Values of outward shift of the neighbours and density of states near the Fermi level in point defects in crystals that contain selenium

For 9 point defects in crystals that contain selenium, the outward shift of the neighbours and density of states near the Fermi level given below were calculated with PBEsol using VASP.

\begin{tabular}{lrrrr}
\hline
crystal & crystal structure & defect & mean outward shift of neighbours (Å) & DOS within 0.4 eV of the Fermi level (states/eV per atom) \\
\hline
Cu3Ag2Se4 & P-43m & Ag vacancy (site 2 of 2), cell of 35 atoms & -0.29 & 0.70 \\
Nb5Se4 & I4/m & Nb-on-Se antisite, cell of 27 atoms & -0.01 & 0.55 \\
Ni4As3Se5 & R3 & As-on-Se antisite (site 3 of 3), cell of 24 atoms & -0.01 & 0.50 \\
OsSe2 & Pa-3 & Se vacancy, cell of 23 atoms & 0.01 & 0.27 \\
NiSe2 & Pa-3 & Ni vacancy, cell of 23 atoms & 0.02 & 0.60 \\
PtTeSe & P2\_1/m & Se vacancy, cell of 23 atoms & 0.05 & 0.38 \\
Cd2SeS & R-3m & Se vacancy, cell of 27 atoms & 0.15 & 0.12 \\
NbSe2 & – & Se vacancy, sheet, cell of 35 atoms & 0.42 & 0.38 \\
AgSe & zinc blende & Se vacancy, cell of 31 atoms & 0.68 & 0.75 \\
\hline
\end{tabular}

Knowing the outward shift of the neighbours of one of these crystals gives little indication of its density of states near the Fermi level. Among the crystals listed, the Se vacancy in AgSe has the largest outward shift of the neighbours, at 0.68 Å, and the Ag vacancy in Cu3Ag2Se4 the smallest outward shift of the neighbours, at -0.29 Å.